### Crystals that contain aluminium: calculated band gaps

For 8 crystals that contain aluminium we collect here the band gaps, obtained from calculations with Hartree-Fock in the unnamed code. Before these calculations, all structures were relaxed with r2SCAN. The mean atomic mass column needs no calculation, since it is fixed by the formula of each crystal.

```
crystal	structure	band gap (eV)	mean atomic mass (u)
Al2In4PN5	P3m1	2.47	51.19
Al2In4Sb5P	P3m1	4.92	96.08
Al3GaIn2Sb6	P3m1	5.76	92.57
Al3GaIn2As6	P3m1	6.78	69.15
Al2In4As5P	P3m1	6.80	76.57
Al3GaIn2P6	P3m1	7.46	47.18
AlAgTe2	I-42d	7.97	97.51
Al3GaIn2N6	P3m1	8.91	38.70
```

No clear connection between the mean atomic mass and the band gap emerges from these data. For the 4 crystals that contain phosphorus, the band gap averages 5.41 eV. The other crystals in the table average 7.36 eV.